## Crystals of three elements: formation energy and density

Collected here are 14 crystals of three elements together with their formation energy and density, as calculated in UPET 0.3.1 with PET-MAD-S 1.6.

| crystal | structure | formation energy (eV/atom) | density (g/cm³) |
|---|---|---|---|
| Mg4Cl5F3 | P-43m | −2.3006 | 2.70 |
| Mg3Sb2P4 | P-43m | −0.1733 | 3.25 |
| Al2Ga3P5 | R3m | −0.6074 | 3.41 |
| Ti4Ge3C | P-43m | 0.1527 | 4.17 |
| Al3In2As5 | C2 | −0.5163 | 4.56 |
| Sc5Ga2N7 | R-3m | −1.6385 | 5.12 |
| Ga5InN6 | P3m1 | −0.5386 | 6.29 |
| NaAuTe | P6_3/mmc | −0.6152 | 7.18 |
| Zn6InBi | R-3m | 0.1271 | 7.73 |
| HfV2H4 | I4_1/a | −0.2893 | 8.50 |
| Hg2NF | R3m | 0.1056 | 9.33 |
| WMoB4 | P-3m1 | −0.4084 | 9.79 |
| TaNb2N3 | I4/mmm | −1.1349 | 10.41 |
| CuAuPt2 | Heusler | 0.0762 | 17.73 |

Sorting the crystals by formation energy leaves their density without any recognisable pattern. At 17.73 g/cm³, the density of CuAuPt2 is the highest in the table. At the other end stands Mg4Cl5F3, whose density of 2.70 g/cm³ is the lowest.